This section looks at 9 boron-doped crystals that contain nitrogen. For each of them, the gap between filled and empty levels, change in volume per atom, distance to the site's neighbours and substitution energy were calculated with PBEsol, using VASP 6.6.1.

\begin{tabular}{lrrrrrr}
\hline
crystal & crystal structure & defect & gap between filled and empty levels (eV) & change in volume (\%) & mean distance to neighbours (Å) & substitution energy (eV) \\
\hline
Al5InN6 & Cm & B-doped, cell of 24 atoms & 2.5 & -3.66 & 1.7029 & 2.8 \\
Ge2SiN4 & I-42d & B-doped, cell of 28 atoms & 0.0 & -3.80 & 1.6038 & 0.3 \\
Ge3N4 & I-43d & B-doped, cell of 28 atoms & 0.0 & -3.72 & 1.5975 & 0.2 \\
Si3N4 & P31c & B-doped, cell of 28 atoms & 0.0 & -2.73 & 1.5994 & 2.7 \\
Si3Ge3N8 & Pm & B-doped, cell of 28 atoms & 0.0 & -2.28 & 1.6311 & 3.1 \\
Sc2AlN3 & Cmc2\_1 & B-doped, cell of 36 atoms & 1.0 & -0.29 & 1.7677 & 1.9 \\
Ga3AlN4 & P-43m & B-doped, cell of 32 atoms & 2.4 & -3.22 & 1.6442 & 1.8 \\
GaN & wurtzite & B-doped, cell of 36 atoms & 2.0 & -3.19 & 1.6539 & 0.2 \\
GaAl3N4 & P3m1 & B-doped, cell of 32 atoms & 3.2 & -3.60 & 1.6649 & 0.2 \\
\hline
\end{tabular}

- For the crystals that contain gallium, 3 in total, the mean gap between filled and empty levels is 2.5 eV. For the rest it is 0.6 eV.
- The gap between filled and empty levels and the distance to the site's neighbours seem to follow each other: in most cases, a crystal with a larger gap between filled and empty levels also has a larger distance to the site's neighbours.
- B-doped Ga3AlN4 and B-doped Sc2AlN3 go against this tendency. B-doped Ga3AlN4 has the larger gap between filled and empty levels of the two (2.4 eV against 1.0 eV), but its distance to the site's neighbours (1.6442 Å) is smaller than that of B-doped Sc2AlN3 (1.7677 Å).

All defects considered here are neutral. Their energies refer to atoms exchanged with the pure elements.